The data set covers 7 crystals of space group C2 that contain germanium. Their volume per atom and formation energy are computed values, from PET-OMAD-S calculations run in UPET 0.3.1. Mean atomic masses are included for reference and are derived from the formulae, not from the calculations.

```
crystal	volume per atom (Å³)	mean atomic mass (u)	formation energy (eV/atom)
Ge9Pb	19.695	86.09	0.18
Si5Ge6Sn	22.250	57.91	0.03
ScTaGe3Pb	18.431	108.50	-0.17
Hf2SiGe3	16.904	100.49	-0.55
Ti2SiGe3	15.052	56.95	-0.55
TiNbSi2Ge2	14.893	57.03	-0.56
Zr2SiGe3	17.291	71.40	-0.64
```

Sorting the table by volume per atom shows that the formation energy is mostly higher where the volume per atom is larger, though not in every case. Zr2SiGe3 and Ti2SiGe3 go against this tendency. The volume per atom of Zr2SiGe3 is larger (17.291 Å³ compared with 15.052 Å³), but its formation energy, at -0.64 eV/atom, is lower than the -0.55 eV/atom of Ti2SiGe3. Along Ti2SiGe3 15.052 Å³, Zr2SiGe3 17.291 Å³, Hf2SiGe3 16.904 Å³, where one element is swapped for its heavier group neighbour at each step, the volume per atom does not follow a single direction.